# Results for point defects in crystals that contain gallium: change in volume per atom, distance to the site's neighbours and maximum gap near the Fermi level

This table lists the change in volume per atom, distance to the site's neighbours and maximum gap near the Fermi level of 9 point defects in crystals that contain gallium, calculated with PBEsol in the unnamed plane-wave code.

```
crystal,crystal structure,defect,change in volume (%),mean distance to neighbours (Å),max. gap near the Fermi level (eV)
GaP,zinc blende,12.5% Na,0.6,2.77,1.0
GaAlN2,P3m1,"Se-doped, cell of 48 atoms",3.8,2.31,2.0
Ga5As3P2,R3m,"C-doped, cell of 40 atoms",-2.4,2.05,0.7
Ga2AsP,Pm,"Ge-doped, cell of 24 atoms",0.1,2.42,0.6
Sc2Ga5InN8,P-42m,"Pb-doped, cell of 32 atoms",2.1,2.22,1.4
Ga3InN4,P6_3mc,"Zn-doped, cell of 32 atoms",0.2,2.01,1.0
NbGaO4,C2/m,"Se-doped, cell of 36 atoms",3.6,2.37,2.0
AlGa7P8,P-4m2,12.5% C,-6.2,2.07,1.0
Al4Ga3P7,R3m,"Pb-doped, cell of 42 atoms",2.0,2.66,1.0
```

- The change in volume per atom and the maximum gap near the Fermi level mostly move together, so a larger change in volume per atom usually means a larger maximum gap near the Fermi level.
- Ge-doped Ga2AsP and AlGa7P8 with 12.5% C go against the trend. With 0.1 % against -6.2 %, Ge-doped Ga2AsP has the larger change in volume per atom, yet its maximum gap near the Fermi level of 0.6 eV is smaller than the 1.0 eV of AlGa7P8 with 12.5% C.
- Among these, Se-doped GaAlN2 has the largest change in volume per atom (3.8 %) and AlGa7P8 with 12.5% C has the smallest change in volume per atom (-6.2 %).
- The mean change in volume per atom is -1.2 % across the 5 crystals that contain phosphorus, compared with 2.4 % across the others.